Below are 11 crystals that contain selenium. Their band gaps come from PBEsol calculations carried out in Quantum ESPRESSO. The structures used here had first been relaxed with LDA. The mean atomic mass is not a result of the calculations. It follows from the formula.

| crystal | structure | mean atomic mass (u) | band gap (eV) |
|---|---|---|---|
| AgSe | Cccm | 93.42 | 0.000 |
| Cs2CdSe2O6 | R-3m | 57.47 | 3.990 |
| GaCuSe2 | I-42d | 72.80 | 0.229 |
| NaNbSeS | P-6m2 | 56.73 | 0.576 |
| NaTaSeS | P-6m2 | 78.74 | 0.531 |
| InTlSe2 | I4/mcm | 119.29 | 0.231 |
| Na2CdSe2O6 | R-3m | 37.48 | 3.901 |
| Sn3Pb4Se7 | R3m | 124.12 | 0.000 |
| ZnIn2Se2S2 | Cmm2 | 73.87 | 1.022 |
| HgPbSeS | P3m1 | 129.71 | 0.341 |
| AgSe | rock salt | 93.42 | 0.000 |

- With mean atomic masses of 57.47 u and 56.73 u, Cs2CdSe2O6 and NaNbSeS are almost equal in this respect. Their band gaps, 3.990 eV and 0.576 eV, are not.
- A higher mean atomic mass tends to go with a smaller band gap in this table.
- HgPbSeS and AgSe (Cccm) go against this tendency: HgPbSeS has the higher mean atomic mass (129.71 u against 93.42 u), yet its band gap, 0.341 eV, is larger than that of AgSe (Cccm), 0.000 eV.